# Results for tantalum-doped crystals: calculated change in volume per atom and distance to the site's neighbours

The table below lists the change in volume per atom and distance to the site's neighbours of 8 tantalum-doped crystals, calculated with HSE06 in the unnamed code.

| crystal | crystal structure | defect | change in volume (%) | mean distance to neighbours (Å) |
|---|---|---|---|---|
| Nb3In | Pm-3n | Ta-doped, cell of 32 atoms | 0.185 | 3.069 |
| ZrNi2Si2 | I4/mmm | Ta-doped, cell of 25 atoms | -1.433 | 2.945 |
| BaSi2 | CdI2 type | Ta-doped, cell of 27 atoms | -2.478 | 2.771 |
| AlRu | CsCl type | Ta-doped, cell of 32 atoms | 1.790 | 2.762 |
| MoSi2 | I4/mmm | Ta-doped, cell of 27 atoms | 0.982 | 2.624 |
| Ca2Sn3O8 | C2/m | Ta-doped, cell of 26 atoms | 1.014 | 2.009 |
| Sr2TiO4 | I4/mmm | Ta-doped, cell of 63 atoms | 0.961 | 1.969 |
| LaVO4 | P2_1/c | Ta-doped, cell of 24 atoms | 1.875 | 1.856 |

With a distance to the site's neighbours of 3.069 Å, Ta-doped Nb3In stands at the top of the set. Ta-doped LaVO4 stands at the bottom, with 1.856 Å. Crystals with a larger change in volume per atom tend to have a smaller distance to the site's neighbours, although the trend is not without exceptions. Ta-doped AlRu and Ta-doped Sr2TiO4 go against this tendency. Ta-doped AlRu has the larger change in volume per atom of the two (1.790 % against 0.961 %). Yet its distance to the site's neighbours is larger: 2.762 Å against 1.969 Å. Averaged over the 3 crystals that contain oxygen, the distance to the site's neighbours is 1.945 Å. The remaining crystals average 2.834 Å.